The table below lists the density and volume per atom of 13 crystals of space group R-3m, calculated at the LDA level with SIESTA.

| crystal | density (g/cm³) | volume per atom (Å³) |
|---|---|---|
| CdPbTe2 | 8.076 | 29.548 |
| MgPbS2 | 5.789 | 21.198 |
| Sb2Te3 | 6.629 | 31.377 |
| SnSb2Te4 | 6.592 | 31.404 |
| GeSnTe2 | 6.537 | 28.357 |
| Ta2N | 16.174 | 12.864 |
| ZnCdTe2 | 7.373 | 24.380 |
| CaPd4O8 | 5.658 | 13.404 |
| TaNbGe2 | 10.042 | 17.326 |
| Zr4HfN5 | 8.819 | 11.550 |
| Ga2Te2Se | 6.595 | 23.850 |
| Ta2Nb3N5 | 11.370 | 10.378 |
| MoB3 | 5.989 | 8.899 |

No clear trend links volume per atom with density across these crystals. Density equals the mean atomic mass divided by the volume per atom. With mass in u and volume in Å³, multiplying by 1.6605 gives g/cm³. The 6 crystals that contain tellurium have a mean volume per atom of 28.153 Å³, against 13.660 Å³ for the remainder. SnSb2Te4 shows the largest volume per atom in the table, at 31.404 Å³, whilst MoB3 shows the smallest, at 8.899 Å³.